Minimum direct gap and effective electron mass of crystals of space group R-3m that contain oxygen

For 10 crystals of space group R-3m that contain oxygen, we worked out the minimum direct gap and effective electron mass. The method was mBJ, and the program was VASP. The table shows the values. The crystal structures were relaxed with PBEsol before these calculations. The mean atomic mass is not a calculated result. It follows from the formula.

```
crystal     minimum direct gap (eV)  electron mass (mₑ)  mean atomic mass (u)
Zn2Al3GaO8                     5.47                0.40                 29.24
NaInO2                         4.33                0.43                 42.45
NaRhO2                         2.98                1.34                 39.47
RbNaI2O8                       4.97                1.00                 40.85
ScZn2Al3O8                     5.51                0.47                 27.48
LiInO2                         4.40                0.45                 38.44
NaScO2                         6.06                1.56                 24.99
Mg3ZnGe2O8                     4.22                0.39                 29.40
RhAgO2                         1.13                0.79                 60.69
CsNaI2O8                       4.97                1.02                 44.81
```

In most cases, a higher mean atomic mass goes with a smaller minimum direct gap. There may be exceptions. CsNaI2O8 does not fit the trend when compared with Mg3ZnGe2O8. It has the higher mean atomic mass of the two (44.81 u and 29.40 u). However, its minimum direct gap is larger (4.97 eV and 4.22 eV). NaScO2 has the largest minimum direct gap in the table, at 6.06 eV. RhAgO2 has the smallest minimum direct gap, at 1.13 eV.